Mean nearest-neighbour distance and density of crystals that contain niobium

Using MACE 0.3.16 at the MACE-MPA-0 level, we calculated the mean nearest-neighbour distance and density of 10 crystals that contain niobium. The values are listed below. Note the mean atomic mass column: it comes straight from the formula rather than from the calculations.

| crystal | mean nearest-neighbour distance (Å) | mean atomic mass (u) | density (g/cm³) |
|---|---|---|---|
| Ti2TaNbO8 (Pmmm) | 2.0038 | 41.47 | 5.993 |
| Nb7MoN8 (Pmmm) | 2.2009 | 53.65 | 8.103 |
| Ba2NbInO6 (P4/mmm) | 2.2146 | 57.84 | 6.390 |
| BaSrHfNbO6 (P4/nmm) | 2.2286 | 59.23 | 6.885 |
| ZrNb2Pb3O9 (Cmm2) | 2.1097 | 69.51 | 7.880 |
| Nb2W2C3N (Fmm2) | 2.1929 | 75.44 | 11.571 |
| Ta3Nb2N5 (Amm2) | 2.2182 | 79.87 | 12.174 |
| NbAs2 (C2/m) | 2.6120 | 80.92 | 7.434 |
| Ta2NbN3 (P3) | 2.0723 | 82.80 | 12.202 |
| Ta3Nb3AsP5 (Cm) | 2.5159 | 87.61 | 9.189 |

Ta2NbN3 has the highest density in the table, at 12.202 g/cm³, whereas the lowest density belongs to Ti2TaNbO8, at 5.993 g/cm³. If the crystals are compared in pairs, the one with the higher density usually also has the higher mean atomic mass. The trend does not hold everywhere. Compare Nb7MoN8 and BaSrHfNbO6, with a density of 8.103 g/cm³ and 6.885 g/cm³ respectively. Although Nb7MoN8 has the higher density, its mean atomic mass of 53.65 u is lower than the 59.23 u found for BaSrHfNbO6. Although the atoms of BaSrHfNbO6 are heavier, it is the less dense of the two because they take up more room: a volume per atom of 14.29 Å³ against 10.99 Å³ for Nb7MoN8. Since density is the mean atomic mass divided by the volume per atom, this accounts for the difference. For the 4 crystals that contain nitrogen, the mean density comes to 11.012 g/cm³. For all other crystals it is 7.295 g/cm³.